Computed values of elastic constant C12 and elastic constant C44: crystals that contain lithium

Listed below are 12 crystals that contain lithium with their elastic constant C12 and elastic constant C44, as obtained from MACE-MPA-0 calculations in MACE 0.3.16. Mean atomic masses are taken from the formulas, not from the calculations.

```
crystal            C12 (GPa)  mean atomic mass (u)  C44 (GPa)
LiSnPb (P6_3/mmc)         57                110.95       4.78
LiGdSO (P4/nmm)           31                 53.06      12.49
Li4AlAgPt2 (R-3m)         64                 69.10      14.62
Li4CdAu2Sn (R3m)          37                 81.60      16.69
Li4ZnRh2Pb (R3m)          46                 63.27      18.37
LiCdPO4 (I-4)             39                 30.62      28.12
Li4Au2SiSn (R3m)          39                 71.06      28.51
Li2LaAl (Heusler)         28                 44.94      31.68
LiGaO2 (P4_12_12)         61                 27.17      46.72
Li2NbOsN6 (R-3)           31                 38.11      59.21
Li2TiAl (Heusler)         33                 22.18      75.76
LiGaO2 (P4/mmm)           77                 27.17     138.88
```

Sorting the entries by mean atomic mass does not bring the elastic constant C12 into any clear order. The highest elastic constant C12 in the table belongs to LiGaO2 (P4/mmm) (77 GPa), the lowest elastic constant C12 to Li2LaAl (28 GPa).